Table of mean nearest-neighbour distance and density for crystals of three elements

For 8 crystals of three elements, the mean nearest-neighbour distance and density were calculated with rev-vdW-DF2 using Quantum ESPRESSO, and the results are collected in the table below. The mean atomic mass in the table is not a calculated result but follows directly from the chemical formula.

| crystal | structure | mean nearest-neighbour distance (Å) | density (g/cm³) | mean atomic mass (u) |
|---|---|---|---|---|
| MgPbO2 | P4mm | 2.1448 | 6.155 | 65.88 |
| TaWS4 | P-6m2 | 2.4459 | 7.289 | 82.17 |
| TaNb3S8 | R3m | 2.4675 | 5.123 | 59.68 |
| TaNbS4 | Pm | 2.4693 | 5.750 | 67.02 |
| InNiSi | I4mm | 2.5489 | 6.882 | 67.20 |
| Pt2SnSe6 | P-3m1 | 2.6039 | 8.050 | 109.19 |
| Sn2AsBr | Pmn2_1 | 2.7857 | 5.538 | 98.06 |
| Ge2As2Te5 | P3m1 | 2.8712 | 6.195 | 103.68 |

The mean nearest-neighbour distance and the mean atomic mass broadly move together: crystals with a larger mean nearest-neighbour distance mostly show a higher mean atomic mass. For TaNbS4 and TaWS4 the pattern is reversed: TaNbS4 has the larger mean nearest-neighbour distance (2.4693 Å vs 2.4459 Å) but the lower mean atomic mass (67.02 u vs 82.17 u). At 2.8712 Å, the mean nearest-neighbour distance of Ge2As2Te5 is the largest in the set. At the other end, MgPbO2 has a mean nearest-neighbour distance of 2.1448 Å.